## Films that contain cobalt compared by mean nearest-neighbour distance and maximum atomic spin moment

The values of mean nearest-neighbour distance and maximum atomic spin moment in this table are calculated, not measured. They come from PBEsol runs in the unnamed code for 10 films that contain cobalt.

| crystal | crystal structure | film | mean nearest-neighbour distance (Å) | max. spin moment of an atom (μB) |
|---|---|---|---|---|
| CoNiRu(010) | P2_1/m | 3.8 Å | 2.36 | 1.468 |
| CoCu4(100) | – | 7 Å, Cu at the surface | 2.46 | 1.552 |
| Al2Co3Ag(001) | – | 12 Å, Ag at the surface | 2.44 | 1.351 |
| FeCoNi(010) | – | 9 Å, Fe at the surface | 2.43 | 2.805 |
| CoNiCu(110) | I4mm | 8.7 Å | 2.40 | 1.863 |
| MnCo3(110) | P4/mmm | 3.9 Å | 2.34 | 3.328 |
| Co3Ru3Si3Ge2Pb(100) | – | 14 Å, Pb at the surface | 2.35 | 0.597 |
| CoCu2Ag(11-20) | P3m1 | 5.2 Å | 2.42 | 1.788 |
| MnGaCo2(110) | Heusler | 6.0 Å | 2.38 | 3.090 |
| MnAlCo2(110) | Heusler | 6.0 Å | 2.39 | 3.064 |

Knowing the mean nearest-neighbour distance of a crystal in this table says little about its maximum atomic spin moment. The largest mean nearest-neighbour distance here is 2.46 Å, for CoCu4(100). The smallest is 2.34 Å, for MnCo3(110).